Computed densities of states near the Fermi level for crystals with the cubic Laves structure

Calculations with LDA in FLEUR MaX-R8.1 were carried out for 11 crystals with the cubic Laves structure. The resulting densities of states near the Fermi level are summarized in the table. The crystal structures had previously been relaxed with PBE. No calculation is required for the mean atomic mass, which is determined by the formula.

| crystal | DOS within 0.2 eV of the Fermi level (states/eV per atom) | mean atomic mass (u) |
|---|---|---|
| Be2Cu | 0.154 | 27.19 |
| CaNi2 | 0.918 | 52.49 |
| Cr2Mo | 1.615 | 66.65 |
| Zn2Cu | 0.219 | 64.77 |
| TaCr2 | 1.014 | 94.98 |
| CaPd2 | 0.590 | 84.31 |
| NaAu2 | 0.243 | 138.98 |
| Hf2Cu | 0.826 | 140.18 |
| ZrW2 | 0.482 | 152.97 |
| LaNi2 | 0.588 | 85.43 |
| NaAg2 | 0.290 | 79.58 |

Values of the density of states near the Fermi level range from 0.154 states/eV per atom for Be2Cu to 1.615 states/eV per atom for Cr2Mo. The density of states near the Fermi level and the mean atomic mass do not appear to be related in any systematic way here.